Point defects in crystals that contain antimony compared by substitution energy and maximum gap near the Fermi level

We report here the substitution energy and maximum gap near the Fermi level of 8 point defects in crystals that contain antimony. Each value comes from a PBEsol calculation run in VASP.

| crystal | crystal structure | defect | substitution energy (eV) | max. gap near the Fermi level (eV) |
|---|---|---|---|---|
| Al4Sb3P | Pmm2 | Si-doped, +2% biaxial strain in the (001) plane, cell of 32 atoms | 1.6 | 0.58 |
| AlGa2SbP2 | Imm2 | Pb-doped, −2.25% biaxial strain in the (001) plane, cell of 30 atoms | 1.9 | 0.23 |
| Rb2Ca2SbAs | P4mm | Ba-doped, +1.5% biaxial strain in the (001) plane, cell of 24 atoms | 0.4 | 1.26 |
| ScBi2SbTe6 | – | Cd-doped, sheet, cell of 20 atoms | 0.4 | 1.00 |
| Al3SbAs2 | Imm2 | Se-doped, cell of 30 atoms | −0.3 | 1.14 |
| CoSbS | P2_13 | P-doped, cell of 48 atoms | 0.7 | 0.42 |
| Hf4CoIr3Sb4 | P-43m | Te-doped, cell of 24 atoms | 1.2 | 1.05 |
| K5CuSb2 | R-3m | Ge-doped, +1.2% biaxial strain in the (0001) plane, cell of 32 atoms | 1.8 | 0.34 |

- The substitution energy and the maximum gap near the Fermi level tend to move in opposite directions: a higher substitution energy usually comes with a smaller maximum gap near the Fermi level.
- Not every pair follows the rule. For Si-doped Al4Sb3P the substitution energy is 1.6 eV and for P-doped CoSbS it is 0.7 eV, yet the maximum gap near the Fermi level of Si-doped Al4Sb3P (0.58 eV) is larger than that of P-doped CoSbS (0.42 eV).
- Among these crystals, Pb-doped AlGa2SbP2 has the highest substitution energy (1.9 eV), while Se-doped Al3SbAs2 has the lowest (−0.3 eV).

All defects considered are neutral. Their energies are given for atoms exchanged with the pure elements.